### A table of elastic constant C33, elastic constant C12 and mean nearest-neighbour distance for crystals of space group P6/mmm

The values in the table are the elastic constant C33, elastic constant C12 and mean nearest-neighbour distance of 12 crystals of space group P6/mmm, each calculated with PET-OMAD-S in UPET.

| crystal | C33 (GPa) | C12 (GPa) | mean nearest-neighbour distance (Å) |
|---|---|---|---|
| In | 93.85 | 43.1 | 3.018 |
| NaHg2 | 43.74 | 33.9 | 2.997 |
| SrGa2Ag3 | 122.72 | 43.6 | 2.790 |
| BaLaSi4 | 101.73 | 59.5 | 2.695 |
| TaGa2 | 254.01 | 163.3 | 2.629 |
| CaSi2 | 96.99 | 98.9 | 2.610 |
| CdCu5 | 214.50 | 92.3 | 2.482 |
| Y3ZrB8 | 336.05 | 58.0 | 2.113 |
| LuB2 | 224.47 | 51.6 | 2.096 |
| TaMo2B6 | 350.16 | 120.2 | 1.969 |
| HfAl3B8 | 393.44 | 122.4 | 1.952 |
| TiB2 | 443.78 | 61.7 | 1.949 |

Among these crystals, TiB2 had the highest elastic constant C33, at 443.78 GPa, and NaHg2 the lowest, at 43.74 GPa. Broadly, the crystals with the larger mean nearest-neighbour distances were those with the lower elastic constants C33. One exception was SrGa2Ag3 compared with CaSi2. Its mean nearest-neighbour distance was larger, at 2.790 Å versus 2.610 Å, but its elastic constant C33, at 122.72 GPa, was higher than the 96.99 GPa of CaSi2. For the 5 crystals that contain boron, the average elastic constant C33 was 349.58 GPa. The remaining crystals averaged 132.51 GPa.